Calculated density of states near the Fermi level and work function of films that contain aluminium

Listed below are 9 films that contain aluminium with their density of states near the Fermi level and work function. These are calculated values, obtained with PBE in CP2K. The structures were not relaxed in these calculations but had been relaxed with PBEsol before.

<table>
<tr><th>crystal</th><th>crystal structure</th><th>film</th><th>DOS within 0.2 eV of the Fermi level (states/eV per atom)</th><th>work function (eV)</th></tr>
<tr><td>AlRu(110)</td><td>CsCl type</td><td>4.2 Å</td><td>1.48</td><td>4.842</td></tr>
<tr><td>ZnAl4Ag2Pd(010)</td><td>Amm2</td><td>5.9 Å</td><td>0.28</td><td>4.284</td></tr>
<tr><td>ScAl3(111)</td><td>Cu3Au type</td><td>14.1 Å</td><td>0.40</td><td>4.571</td></tr>
<tr><td>AlNi2Cu(110)</td><td>Pmm2</td><td>6.2 Å</td><td>0.77</td><td>4.858</td></tr>
<tr><td>AlNi2Pt(110)</td><td>–</td><td>8 Å, Al at the surface</td><td>0.85</td><td>4.683</td></tr>
<tr><td>Al2CoRu(110)</td><td>Heusler</td><td>6.2 Å</td><td>1.02</td><td>4.897</td></tr>
<tr><td>Al3Co(111)</td><td>Cu3Au type</td><td>6.5 Å</td><td>0.67</td><td>4.582</td></tr>
<tr><td>TaAlRu2(110)</td><td>P4/mmm</td><td>4.4 Å</td><td>0.90</td><td>4.776</td></tr>
<tr><td>TiAlNiRu(110)</td><td>P4mm</td><td>6.4 Å</td><td>0.48</td><td>4.679</td></tr>
</table>

There is a general tendency for the density of states near the Fermi level to be higher where the work function is larger. An exception can be seen in AlNi2Cu(110), whose work function (4.858 eV) is larger than that of TaAlRu2(110) (4.776 eV), while its density of states near the Fermi level (0.77 states/eV per atom) is lower than that of TaAlRu2(110) (0.90 states/eV per atom).